## Maximum atomic spin moment, mean nearest-neighbour distance and degree of spin polarisation near the Fermi level of crystals of space group P6/mmm that contain boron

Below you'll find the maximum atomic spin moment, mean nearest-neighbour distance and degree of spin polarisation near the Fermi level of 6 crystals of space group P6/mmm that contain boron. Everything was calculated in VASP at the PBEsol level. The mean atomic mass follows directly from the chemical formula, so no calculation was needed for it.

| crystal | max. spin moment of an atom (μB) | mean nearest-neighbour distance (Å) | mean atomic mass (u) | degree of spin polarisation (%) |
|---|---|---|---|---|
| ScFe3B2 | 1.163 | 2.179 | 39.0 | 42.09 |
| TaMn2B6 | 1.684 | 1.925 | 39.5 | 32.46 |
| GdCo3B2 | 6.785 | 2.198 | 59.3 | 1.55 |
| ErCo3B2 | 2.630 | 2.185 | 60.9 | 64.81 |
| PrRu3B2 | 1.609 | 2.295 | 77.6 | 48.90 |
| NdIr3B2 | 3.102 | 2.302 | 123.8 | 88.06 |

In most cases, a crystal with a higher degree of spin polarisation near the Fermi level also has a higher mean atomic mass. It doesn't hold for ScFe3B2 compared with GdCo3B2. Its degree of spin polarisation near the Fermi level is higher (42.09 % against 1.55 %), yet its mean atomic mass, at 39.0 u, is lower than that of GdCo3B2, at 59.3 u. The range of degree of spin polarisation near the Fermi level runs from 1.55 % for GdCo3B2 up to 88.06 % for NdIr3B2.